# Results for films that contain phosphorus: mean nearest-neighbour distance and surface energy

The table lists mean nearest-neighbour distance and surface energy for 11 films that contain phosphorus. All values were calculated with MACE-MPA-0 in MACE.

| crystal | crystal structure | film | mean nearest-neighbour distance (Å) | surface energy (J/m²) |
|---|---|---|---|---|
| NbNi4P2(001) | P4_2/mnm | 7.0 Å | 2.2955 | 2.0 |
| YRu2P2(100) | I4/mmm | 10.0 Å | 2.4524 | 1.7 |
| CeRuPO(100) | P4/nmm | 6.0 Å | 2.2704 | 1.5 |
| ZrP2(010) | Pnma | 5.2 Å | 2.3912 | 1.3 |
| In6PN5(10-10) | P31m | 5.5 Å | 2.1418 | 1.2 |
| GaP(110) | zinc blende | 5.8 Å | 2.3410 | 0.7 |
| AlGaInP3(010) | Imm2 | 7.9 Å | 2.3866 | 0.7 |
| NaLi5P2(11-20) | P3m1 | 6.5 Å | 2.5321 | 0.6 |
| Ga5As4P(11-20) | R3m | 4.0 Å | 2.4038 | 0.5 |
| In3SbAsP(11-20) | P3m1 | 8.7 Å | 2.6287 | 0.4 |
| Sr2SnBiP2(110) | P4mm | 9.4 Å | 2.7120 | 0.4 |

A higher surface energy goes with a smaller mean nearest-neighbour distance in most cases here. This does not hold for YRu2P2(100) and GaP(110). YRu2P2(100) has the higher surface energy of the two, 1.7 J/m² against 0.7 J/m². Its mean nearest-neighbour distance of 2.4524 Å is larger than the 2.3410 Å of GaP(110).